**Maximum gap near the Fermi level and maximum shift of a host atom for a set of point defects in crystals that contain cadmium**

For 18 point defects in crystals that contain cadmium I computed the maximum gap near the Fermi level and maximum shift of a host atom with PBEsol in VASP 6.6.1, and the results are collected in the table below.

| crystal | crystal structure | defect | max. gap near the Fermi level (eV) | max. shift of a host atom (Å) |
|---|---|---|---|---|
| MgCdF4 | P4/mmm | Mg-on-Cd antisite, cell of 24 atoms | 3.865 | 0.11 |
| CaCdF4 | R-3m | Cd-on-Ca antisite, cell of 24 atoms | 3.856 | 0.00 |
| Rb2CdCl4 | I4/mmm | Cd vacancy, cell of 34 atoms | 3.417 | 0.21 |
| MgAl2Ga2CdO8 | Imm2 | Li interstitial, cell of 29 atoms | 2.609 | 1.27 |
| Mg3CdO4 | Pm | O vacancy (site 3 of 4), cell of 31 atoms | 1.849 | 0.49 |
| CdZnS2 | P3m1 | S vacancy (next to 3 Cd and 1 Zn), cell of 35 atoms | 1.835 | 0.57 |
| CdS | zinc blende | S vacancy, cell of 31 atoms | 1.792 | 0.42 |
| Mg2ZnCdTe4 | Cm | Mg-on-Cd antisite, cell of 32 atoms | 1.410 | 0.03 |
| ZnCdO2 | R3m | O vacancy (next to 3 Cd and 1 Zn), cell of 27 atoms | 1.265 | 0.33 |
| MgCdTe2 | P3m1 | Te vacancy (next to 3 Cd and 1 Mg), cell of 35 atoms | 1.223 | 1.43 |
| CdSe | wurtzite | Se vacancy, cell of 35 atoms | 1.146 | 0.75 |
| Zn2Cd2Se3S | Pm | S interstitial, cell of 33 atoms | 0.958 | 1.17 |
| CdHgS2 | Cm | Hg interstitial, −2.4% biaxial strain in the (10-10) plane, cell of 33 atoms | 0.595 | 0.27 |
| Cd6Se5S | P3m1 | Cd vacancy (site 6 of 6), cell of 35 atoms | 0.494 | 0.30 |
| ZnCdSnO4 | Imma | O vacancy (next to 2 Cd, 1 Sn and 1 Zn), cell of 27 atoms | 0.361 | 0.42 |
| Cd3TeSeS | P3m1 | S vacancy, cell of 23 atoms | 0.326 | 0.97 |
| Zn4Cd2Te3Se3 | P3m1 | Zn vacancy (site 1 of 4), cell of 35 atoms | 0.319 | 0.26 |
| Cd4TeSe2S | Pm | Cd interstitial, −1% biaxial strain in the (001) plane, cell of 33 atoms | 0.245 | 0.18 |

Sorting by maximum gap near the Fermi level tells little about the maximum shift of a host atom here, as the two do not appear to be related. Taking only the 6 crystals that contain selenium, the average maximum gap near the Fermi level is 0.581 eV, compared with 2.006 eV for those that do not.